# Crystals that contain arsenic: density and mean nearest-neighbour distance

For 10 crystals that contain arsenic, the density and mean nearest-neighbour distance were calculated with rVV10. The calculations were run in Quantum ESPRESSO 7.5, and the results are collected in the table below.

| crystal | density (g/cm³) | mean nearest-neighbour distance (Å) |
|---|---|---|
| BAs (P6_3/mmc) | 3.751 | 1.969 |
| GaAsP2S6 (R3) | 2.854 | 2.220 |
| Al6As3P2N (P31m) | 3.172 | 2.226 |
| AsP3 (Cm) | 3.265 | 2.292 |
| Al2AsP (P3m1) | 2.958 | 2.422 |
| MgHfAs2 (I-42d) | 5.161 | 2.628 |
| MoAsBr (P-6m2) | 6.621 | 2.662 |
| SrZn2As2 (P-3m1) | 5.256 | 2.696 |
| Sb3As (Cm) | 5.925 | 2.771 |
| LaAs (rock salt) | 5.905 | 3.110 |

The mean nearest-neighbour distance ranges from 1.969 Å for BAs to 3.110 Å for LaAs. A larger mean nearest-neighbour distance usually goes together with a higher density in this table.

The tendency does not hold for Al2AsP and BAs. Of the two, Al2AsP has the larger mean nearest-neighbour distance, at 2.422 Å compared with 1.969 Å. Its density, however, is lower: 2.958 g/cm³ compared with 3.751 g/cm³. LaAs and MoAsBr form a second exception. LaAs has the larger mean nearest-neighbour distance of the two, at 3.110 Å against 2.662 Å. Its density, however, is lower than that of MoAsBr, at 5.905 g/cm³ against 6.621 g/cm³.